The table lists the formation energy, longitudinal speed of sound and transverse speed of sound of 14 crystals that contain antimony, calculated with PET-MAD-S 1.6 in UPET.

| crystal | formation energy (eV/atom) | longitudinal speed of sound (km/s) | transverse speed of sound (km/s) |
|---|---|---|---|
| Ga6SbPS4 (C2/m) | -0.3535 | 3.81 | 1.7 |
| InSbAsP (Pmm2) | -0.0410 | 3.28 | 1.9 |
| Ba2Ag2BiSb (P-6m2) | -0.8757 | 3.25 | 2.0 |
| In2CuSbS2 (I-4m2) | -0.4246 | 4.02 | 2.0 |
| In8Sb3As2P3 (P3m1) | -0.2747 | 4.01 | 2.1 |
| GaIn4Sb3P2 (Cm) | -0.2442 | 3.98 | 2.2 |
| Sr2Ag2SbAs (P-6m2) | -0.8877 | 3.81 | 2.2 |
| GaInSbAs (Pmm2) | -0.2806 | 4.00 | 2.2 |
| K8SbP5 (Amm2) | -0.5147 | 4.02 | 2.3 |
| Al2In2SbAs3 (Pmm2) | -0.3999 | 4.47 | 2.5 |
| Al2In4SbAs3P2 (P1) | -0.4059 | 4.57 | 2.5 |
| Al2SbAs (P3m1) | -0.3871 | 5.05 | 2.8 |
| Ga8Sb2As3P3 (Pm) | -0.3787 | 4.87 | 2.9 |
| Al5InSbAs3P2 (Cm) | -0.5105 | 5.46 | 3.1 |

With 3.1 km/s, Al5InSbAs3P2 shows the highest transverse speed of sound. Ga6SbPS4 shows the lowest, with 1.7 km/s. A higher longitudinal speed of sound mostly goes with a higher transverse speed of sound. In2CuSbS2 departs from this trend: its longitudinal speed of sound of 4.02 km/s exceeds the 3.98 km/s of GaIn4Sb3P2, yet its transverse speed of sound of 2.0 km/s is lower than the 2.2 km/s of GaIn4Sb3P2. The mean transverse speed of sound is 2.7 km/s among the 4 crystals that contain aluminium and 2.1 km/s among the others.